# Crystals of three elements: minimum direct gaps

The minimum direct gaps of 12 crystals of three elements follow. They were calculated with VASP, using r2SCAN+D4. The atomic positions and cells were relaxed with r2SCAN+D3(BJ) before this step. The mass column needs no calculation. The formula fixes it.

| crystal | mean atomic mass (u) | minimum direct gap (eV) |
|---|---|---|
| AlB7N8 (Pmm2) | 13.42 | 3.244 |
| AlClO (Pmmn) | 26.14 | 7.033 |
| AgNO2 (Imm2) | 38.47 | 1.829 |
| Al8Se7S (Pm) | 50.04 | 1.534 |
| CdPSe3 (R-3) | 76.06 | 1.974 |
| Cd3Br4Cl2 (P-1) | 80.86 | 3.724 |
| GaInSe2 (P3m1) | 85.62 | 0.888 |
| In4Se3S (P3m1) | 91.03 | 0.942 |
| In8Se7S (Pm) | 93.96 | 0.876 |
| Au5HCl4 (I4/mmm) | 112.77 | 0.217 |
| InTeI (P2_1/c) | 123.11 | 1.987 |
| Bi4Te3S3 (C2/m) | 131.49 | 0.176 |

In most cases a higher mean atomic mass goes with a smaller minimum direct gap. This is a tendency, not a law. Not every pair fits. For InTeI the mean atomic mass is 123.11 u and the minimum direct gap is 1.987 eV. For GaInSe2 they are 85.62 u and 0.888 eV. The minimum direct gap of InTeI is larger, although its mean atomic mass is higher.

Cd3Br4Cl2 and AgNO2 form a further exception. With 80.86 u, Cd3Br4Cl2 has a higher mean atomic mass than AgNO2 with 38.47 u. But the minimum direct gap of Cd3Br4Cl2 is larger: 3.724 eV for Cd3Br4Cl2, 1.829 eV for AgNO2. AlClO has the largest minimum direct gap in the table, 7.033 eV. Bi4Te3S3 has the smallest minimum direct gap, 0.176 eV. Split the table. The 3 crystals that contain aluminium average 3.937 eV in minimum direct gap. The others average 1.401 eV.